### A table of c-axis product of resistivity and mean free path and basal-plane Drude plasma energy for crystals that contain carbon

Collected here are 14 crystals that contain carbon together with their c-axis product of resistivity and mean free path and basal-plane Drude plasma energy, as calculated in VASP with PBEsol.

\begin{tabular}{lrrr}
\hline
crystal & structure & c-axis product of resistivity and mean free path (×10⁻¹⁶ Ω m²) & basal-plane Drude plasma energy (eV) \\
\hline
HfTa2CN2 & P3m1 & 7.346 & 8.323 \\
HfW2C3 & P-3m1 & 9.395 & 5.832 \\
TaSiC2 & R-3m & 8.593 & 5.542 \\
HfTi2C2N & I4mm & 11.934 & 4.915 \\
Ta2Nb2CN & P3m1 & 10.237 & 4.787 \\
TiTaC & P3m1 & 7.993 & 4.343 \\
TiNbC & P3m1 & 9.598 & 4.298 \\
TaVC2 & P-3m1 & 7.537 & 4.008 \\
V2AlC & R-3m & 10.954 & 3.787 \\
Zr2PC & P-3m1 & 15.743 & 3.743 \\
Zr2C & CdI2 type & 32.045 & 3.627 \\
Hf2TiC3 & P-3m1 & 23.220 & 3.536 \\
Zr3CN & R3m & 21.189 & 3.222 \\
Sc2C & P-3m1 & 36.191 & 3.131 \\
\hline
\end{tabular}

Among these crystals, HfTa2CN2 has the smallest c-axis product of resistivity and mean free path, 7.346 ×10⁻¹⁶ Ω m², and Sc2C the largest, 36.191 ×10⁻¹⁶ Ω m². On the whole, the basal-plane Drude plasma energy is lower where the c-axis product of resistivity and mean free path is larger, although the rule is not strict. One exception is HfTi2C2N, which has a larger c-axis product of resistivity and mean free path than TaVC2 (11.934 ×10⁻¹⁶ Ω m² against 7.537 ×10⁻¹⁶ Ω m²) but a higher basal-plane Drude plasma energy (4.915 eV against 4.008 eV).